This table gives the defect formation energy, outward shift of the neighbours and maximum shift of a host atom of 16 point defects in crystals that contain arsenic. The figures were calculated, using PET-OMat-S within UPET.

```
crystal	crystal structure	defect	defect formation energy (eV)	mean outward shift of neighbours (Å)	max. shift of a host atom (Å)
Al2In4AsP5	Pm	Al vacancy (next to 4 P), cell of 23 atoms	3.4	0.4	1.009
TiCu4As2P2	P4/mmm	Ti vacancy, cell of 35 atoms	3.1	-0.1	1.258
Ga3In3SbAs5	P3m1	As vacancy (site 2 of 5), cell of 47 atoms	2.6	-0.1	0.282
AlGaAsP	Pmm2	Ga-on-As antisite, cell of 32 atoms	2.5	0.0	0.125
Al2SbAs	R3m	Al vacancy (next to 1 As and 3 Sb), cell of 27 atoms	2.3	-0.4	0.424
Ga6SbAs5	P3m1	As vacancy (site 1 of 5), cell of 35 atoms	2.3	-0.7	2.641
AlIn2SbAs2	Imm2	Sb vacancy, cell of 29 atoms	2.0	-0.1	0.663
GaIn3AsP3	R3m	As vacancy, cell of 31 atoms	1.9	-0.2	0.268
NiAsSe	P2_13	Ni vacancy, cell of 23 atoms	1.7	0.0	0.056
GaInAs2	R3m	As-on-Ga antisite, cell of 28 atoms	1.5	0.1	0.161
GaInSbAs	P3m1	Sb-on-Ga antisite, cell of 36 atoms	1.4	0.2	0.255
CaLi2ZrAs4	P4mm	As-on-Li antisite, cell of 32 atoms	1.4	0.1	0.170
AlFe6AsN2	I-42m	Al-on-Fe antisite (13-fold site), cell of 40 atoms	0.5	0.0	0.167
Ga3AsP2	P3m1	As-on-P antisite (site 1 of 2), cell of 24 atoms	0.2	0.1	0.085
GaIn3As3P	R3m	As-on-P antisite, cell of 32 atoms	-0.1	0.1	0.062
Al5As4P	R3m	P-on-As antisite (site 3 of 4), cell of 40 atoms	-0.3	-0.1	0.076
```

The highest defect formation energy in the table belongs to the Al vacancy in Al2In4AsP5, at 3.4 eV, and the lowest to the P-on-As antisite in Al5As4P, at -0.3 eV. As a general trend, a crystal with a higher defect formation energy tends to have a larger maximum shift of a host atom too. The trend does not hold for the Ga-on-As antisite in AlGaAsP and the As vacancy in GaIn3AsP3. Although the defect formation energy of the Ga-on-As antisite in AlGaAsP is higher (2.5 eV against 1.9 eV), its maximum shift of a host atom of 0.125 Å is smaller than the 0.268 Å of the As vacancy in GaIn3AsP3. The energies below are for neutral defects, where atoms are exchanged with the pure elements.